The net spin moment per atom, volume per atom and formation energy of crystals of space group Immm from calculation

Calculations with VASP at the PBE+U level supply the net spin moment per atom, volume per atom and formation energy of the 7 crystals of space group Immm assembled in the table. Unlike the other entries, the mean atomic mass is taken from the formula rather than from the calculations.

| crystal | mean atomic mass (u) | net moment per atom (μB) | volume per atom (Å³) | formation energy (eV/atom) |
|---|---|---|---|---|
| EuPtGe2 | 123.08 | 1.76 | 21.2 | -0.733 |
| EuYIr2As4 | 115.62 | 0.00 | 20.0 | -0.708 |
| EuCoGe2 | 89.04 | 1.74 | 19.5 | -0.381 |
| GdTl6Fe6 | 132.20 | 0.53 | 18.8 | 0.285 |
| MnCd2O3 | 54.63 | 0.00 | 12.9 | -1.546 |
| GdFe10Si2 | 59.37 | 1.02 | 12.7 | -0.235 |
| Zn2Ni11O13 | 37.86 | 0.08 | 9.5 | -1.290 |

Zn2Ni11O13 has the smallest volume per atom in the table, 9.5 Å³, whereas that of EuPtGe2, 21.2 Å³, is the largest. On the whole, the mean atomic mass and the volume per atom rise together: where the mean atomic mass is higher, the volume per atom is usually larger too. A counterexample is provided by GdTl6Fe6, whose mean atomic mass is higher than that of EuYIr2As4 (132.20 u against 115.62 u) while its volume per atom is smaller (18.8 Å³ against 20.0 Å³). A mean volume per atom of 20.2 Å³ is found for the 3 crystals that contain europium, whereas the others reach an average of 13.5 Å³.